We ran PBEsol calculations in VASP for 8 crystals that contain rhodium. The table shows the resulting linear thermal expansion coefficient at 300 K, Grüneisen parameter and formation energy.

| crystal | structure | linear thermal expansion at 300 K (×10⁻⁶/K) | Grüneisen parameter at 300 K | formation energy (eV/atom) |
|---|---|---|---|---|
| CaRh2Ge2 | I4/mmm | 9.93 | 1.557 | −0.83 |
| Pd3Rh | Cu3Au type | 9.73 | 2.268 | 0.08 |
| Al3Co2Rh | P-3m1 | 9.06 | 1.769 | −0.76 |
| ZnAl3Rh4 | Im-3m | 8.67 | 1.920 | −0.96 |
| ZrRh3 | Cu3Au type | 8.17 | 2.169 | −0.70 |
| PtRh | P4/mmm | 7.88 | 2.392 | −0.02 |
| TiTaRh6 | Fm-3m | 7.54 | 2.211 | −0.63 |
| Rh3Ir | Cu3Au type | 7.20 | 2.342 | −0.01 |

The formation energy ranges from −0.96 eV/atom for ZnAl3Rh4 to 0.08 eV/atom for Pd3Rh. On the whole, the Grüneisen parameter is larger in crystals whose formation energy is higher. Compare Pd3Rh (formation energy 0.08 eV/atom, Grüneisen parameter 2.268) with PtRh (formation energy −0.02 eV/atom, Grüneisen parameter 2.392). Here the crystal with the higher formation energy has the smaller Grüneisen parameter.